### Defect formation energy and density of states near the Fermi level for point defects in crystals that contain tantalum

Below are 20 point defects in crystals that contain tantalum with their defect formation energy and density of states near the Fermi level. All values come from PBEsol calculations run in VASP.

| crystal | crystal structure | defect | defect formation energy (eV) | DOS within 0.4 eV of the Fermi level (states/eV per atom) |
|---|---|---|---|---|
| Ta4GaSe8 | F-43m | Ta interstitial, cell of 27 atoms | 2.1 | 0.37 |
| TaWMoN3 | P3m1 | Mo-on-W antisite, cell of 24 atoms | -0.4 | 0.46 |
| Ti3TaSi4 | Pmmm | Si vacancy (site 1 of 2), cell of 31 atoms | 2.3 | 0.65 |
| TaNbC2 | P2/m | Ta vacancy (site 1 of 2), cell of 23 atoms | 5.0 | 0.31 |
| TaSiC2 | P6_3mc | C vacancy (next to 1 Si and 3 Ta), cell of 31 atoms | 0.9 | 0.34 |
| TiTaNb2C2 | P3m1 | Ti vacancy, cell of 23 atoms | 5.0 | 0.57 |
| Ta3Nb | Fm-3m | Ta-on-Nb antisite, cell of 32 atoms | 0.0 | 1.28 |
| TaNbAl12Mo2 | Pmmm | Al-on-Mo antisite, cell of 32 atoms | 2.0 | 0.40 |
| TaCo6W | P-6m2 | N interstitial, cell of 25 atoms | 0.2 | 0.89 |
| ScTaGe2Te2 | P4mm | Te interstitial, cell of 25 atoms | 6.2 | 0.40 |
| BaTa3O6 | R3m | Ta vacancy, cell of 29 atoms | 0.2 | 0.32 |
| Ta2W3Si5Ge5 | Cm | Si vacancy (next to 3 Ge, 2 Si, 1 Ta and 4 W), cell of 44 atoms | 2.5 | 0.27 |
| Ta2AsP | Imm2 | P-on-As antisite, cell of 36 atoms | -0.8 | 0.19 |
| TaSiAs | P4/nmm | B interstitial, +1% biaxial strain in the (001) plane, cell of 25 atoms | 2.6 | 0.25 |
| TiTaSi4 | Amm2 | Ta-on-Si antisite (site 3 of 4), cell of 30 atoms | 1.5 | 0.40 |
| TaNb3N4 | Pmm2 | Ta vacancy, cell of 31 atoms | 2.1 | 0.26 |
| TiTaAl6 | Cmmm | Al vacancy (site 2 of 3), cell of 31 atoms | 2.8 | 0.44 |
| Ta2NbN3 | P-62c | Ta-on-Nb antisite, cell of 36 atoms | 0.0 | 0.11 |
| TaCr2 | P6_3/mmc | Cr vacancy (site 1 of 2), cell of 35 atoms | 2.9 | 0.98 |
| HfTaN2 | Amm2 | N vacancy (site 1 of 2), cell of 35 atoms | 3.2 | 0.33 |

Of all entries, the Ta-on-Nb antisite in Ta3Nb reaches the highest density of states near the Fermi level with 1.28 states/eV per atom, while the Ta-on-Nb antisite in Ta2NbN3 stays at 0.11 states/eV per atom, the lowest value listed. No clear trend connects the density of states near the Fermi level with the defect formation energy here. All defects are treated as neutral. Defect energies refer to exchange of atoms with the pure elements.